Films that contain aluminium compared by ionisation energy, band gap and electron affinity

The table lists the ionisation energy, band gap and electron affinity of 20 films that contain aluminium. All values were calculated with PBE in GPAW. All geometries had been optimized with PBEsol before this work.

\begin{tabular}{lrrrrr}
\hline
crystal & crystal structure & film & ionisation energy (eV) & band gap (eV) & electron affinity (eV) \\
\hline
AlGaIn2P4(010) & Cm & 8.0 Å & 5.44 & 1.8 & 3.7 \\
Al5As4P(100) & I-4 & 17.8 Å & 4.80 & 0.4 & 4.4 \\
GaAlP2(100) & Pmn2\_1 & 7.7 Å & 5.64 & 1.9 & 3.7 \\
Al2PN(11-20) & P3m1 & 3.5 Å & 5.73 & 2.6 & 3.1 \\
InAlSb2(11-20) & R3m & 4.5 Å & 4.78 & 1.3 & 3.5 \\
SrAlGeH(11-20) & P3m1 & 8.5 Å & 3.95 & 0.5 & 3.4 \\
Al6SeC3S2(10-10) & – & 10 Å, Al at the surface & 4.72 & 1.6 & 3.2 \\
AlGaAsN(11-20) & R3m & 3.5 Å & 5.33 & 2.2 & 3.1 \\
Al2AsP(11-20) & R3m & 9.9 Å & 5.48 & 0.8 & 4.6 \\
YAl2InN4(010) & – & 12 Å, Y at the surface & 3.02 & 0.9 & 2.1 \\
AlIn4Sb5(100) & Imm2 & 6.9 Å & 4.52 & 0.2 & 4.3 \\
AlHO2(001) & Pa-3 & 4.8 Å & 6.76 & 4.3 & 2.4 \\
AlGaB2N4(010) & Cm & 5.7 Å & 5.35 & 2.5 & 2.9 \\
Al6Sb3AsP2(010) & Cm & 12.4 Å & 4.75 & 0.6 & 4.1 \\
AlGaO3(0001) & R-3 & 8.8 Å & 6.59 & 3.8 & 2.8 \\
Al3In3SbAs3P2(10-10) & P31m & 12.4 Å & 4.97 & 1.2 & 3.8 \\
AlGaSbAs(11-20) & P3m1 & 6.3 Å & 5.03 & 0.5 & 4.5 \\
AlIn2SbAs2(010) & Imm2 & 8.7 Å & 4.67 & 0.7 & 3.9 \\
AlIn5As6(010) & Cm & 19.1 Å & 4.89 & 0.6 & 4.3 \\
Al2GaSb3(11-20) & – & 9 Å, Sb at the surface & 4.75 & 0.7 & 4.1 \\
\hline
\end{tabular}

The largest electron affinity in the table belongs to Al2AsP(11-20) (4.6 eV). The smallest electron affinity belongs to YAl2InN4(010) (2.1 eV). In most cases, a larger electron affinity goes with a smaller band gap. Compare Al2AsP(11-20) with SrAlGeH(11-20). The electron affinity of Al2AsP(11-20) is larger, at 4.6 eV against 3.4 eV. But its band gap is larger, at 0.8 eV against 0.5 eV. On average, the electron affinity is 2.8 eV for the 4 crystals that contain nitrogen. For the rest, it is 3.8 eV.